**The volume per atom, formation energy, effective hole mass and minimum direct gap of crystals that contain bromine**

The table brings together 10 crystals that contain bromine and their volume per atom, formation energy, effective hole mass and minimum direct gap, every figure the result of a calculation with PBE+D3(BJ), run in VASP.

| crystal | volume per atom (Å³) | formation energy (eV/atom) | hole mass (mₑ) | minimum direct gap (eV) |
|---|---|---|---|---|
| Zn2AsBr (P2) | 22.66 | -0.360 | 0.271 | 0.494 |
| Ir2Br5Cl (Amm2) | 27.41 | -0.419 | 2.836 | 1.163 |
| Ta2PdBr3N3 (Cm) | 18.30 | -0.524 | 0.687 | 0.914 |
| BiSbSe2Br2 (P2_1/m) | 28.75 | -0.604 | 0.677 | 1.430 |
| NbSe2Br2 (C2/m) | 25.05 | -0.871 | 1.656 | 0.695 |
| NbBiBr8 (C2/m) | 32.14 | -0.960 | 0.534 | 0.415 |
| Al2PBrCl2 (P2/m) | 26.23 | -1.068 | 1.268 | 1.934 |
| YVBr2N2 (R3m) | 17.94 | -1.238 | 1.835 | 1.224 |
| NaGaBr4 (Cmcm) | 33.24 | -1.280 | 2.027 | 3.452 |
| MgZnBr4 (P2/m) | 25.72 | -1.371 | 1.125 | 3.396 |

- On the whole, crystals with a larger minimum direct gap have a lower formation energy, though the rule is not strict.
- The comparison of Ir2Br5Cl with NbBiBr8 goes against the trend. With 1.163 eV to 0.415 eV, Ir2Br5Cl has the larger minimum direct gap, but with -0.419 eV/atom to -0.960 eV/atom, its formation energy is the higher of the two.
- Of all the crystals here, Zn2AsBr has the highest formation energy, at -0.360 eV/atom, and MgZnBr4 the lowest formation energy, at -1.371 eV/atom.